# Calculated band gap and volume per atom of crystals that contain oxygen

In this table you will find 6 crystals that contain oxygen. I computed their band gap and volume per atom with SCAN, running VASP.

```
crystal            structure  band gap (eV)  volume per atom (Å³)
PO2                 fluorite          0.000                 8.739
NbO                    Pm-3m          0.000                12.720
TaZnO3      cubic perovskite          0.000                12.332
MgCdO2                 P-4m2          1.456                13.846
Ba2CaWO6                I4/m          3.259                14.788
RbZn2BO3F2               R32          3.967                15.815
```

If I compare two crystals from the table, the one with the larger volume per atom more often than not has the larger band gap.